### Calculated lattice parameter c and Fermi velocity of crystals of space group R3m that contain lead

The table lists the lattice parameter c and Fermi velocity of 9 crystals of space group R3m that contain lead, calculated with PBE in VASP 6.6.1.

\begin{tabular}{lrr}
\hline
crystal & c (Å) & mean Fermi velocity (×10⁵ m/s) \\
\hline
SnPbSbP & 19.905 & 7.02 \\
SnPbAsP & 18.633 & 6.81 \\
SnPbBiSb & 19.947 & 6.48 \\
GePbC2 & 22.464 & 6.32 \\
SiGe2Pb & 21.153 & 6.05 \\
GeSnPb2 & 23.603 & 5.89 \\
SiPb3 & 23.708 & 5.55 \\
HgPbBiAs & 23.580 & 4.16 \\
VGe2Pb & 22.094 & 3.18 \\
\hline
\end{tabular}

Of the crystals listed, SnPbSbP has the highest Fermi velocity (7.02 ×10⁵ m/s) and VGe2Pb the lowest Fermi velocity (3.18 ×10⁵ m/s). The lattice parameter c is mostly smaller where the Fermi velocity is higher, though not in every case.

The tendency does not hold for GeSnPb2 and VGe2Pb. The Fermi velocity of GeSnPb2 is higher, 5.89 ×10⁵ m/s against 3.18 ×10⁵ m/s, but its lattice parameter c, 23.603 Å, is larger than that of VGe2Pb, 22.094 Å. Averaged over the 4 crystals that contain tin, the Fermi velocity is 6.55 ×10⁵ m/s, against 5.05 ×10⁵ m/s for the rest.